So we have 11 crystals of four elements. For each, the table shows the mean nearest-neighbour distance, formation energy, minimum direct gap and density, calculated with PBEsol. The code was the unnamed code.

| crystal | structure | mean nearest-neighbour distance (Å) | formation energy (eV/atom) | minimum direct gap (eV) | density (g/cm³) |
|---|---|---|---|---|---|
| ZrHfSi2O8 | Cm | 1.78 | -3.04 | 4.519 | 5.4 |
| LaYAl2O6 | P-3m1 | 1.94 | -3.20 | 3.691 | 5.0 |
| LiMoBiO6 | Imma | 2.00 | -1.46 | 1.589 | 4.8 |
| ScAlIn2N4 | Cm | 2.00 | -0.74 | 1.358 | 5.4 |
| MgHfIn2O6 | P-3m1 | 2.09 | -2.24 | 1.465 | 7.0 |
| AlGa4P4N | R3m | 2.23 | -0.39 | 0.167 | 4.1 |
| AlGa3AsP3 | Cm | 2.37 | -0.42 | 1.467 | 4.0 |
| Sr2NbInS6 | Pmm2 | 2.51 | -1.23 | 1.111 | 3.8 |
| Cd5TeSe2S2 | I-4m2 | 2.60 | -0.55 | 0.419 | 5.4 |
| Cd3TeSeS | Imm2 | 2.62 | -0.51 | 0.444 | 5.5 |
| GaInHgTe4 | I-4 | 2.69 | -0.26 | 0.618 | 6.5 |

The mean nearest-neighbour distance runs from 1.78 Å for ZrHfSi2O8 up to 2.69 Å for GaInHgTe4. Now compare the formation energy with the mean nearest-neighbour distance. A higher formation energy mostly comes with a larger mean nearest-neighbour distance. But look at AlGa4P4N and Cd5TeSe2S2. AlGa4P4N has the higher formation energy, -0.39 eV/atom against -0.55 eV/atom. Yet its mean nearest-neighbour distance is smaller: 2.23 Å against 2.60 Å.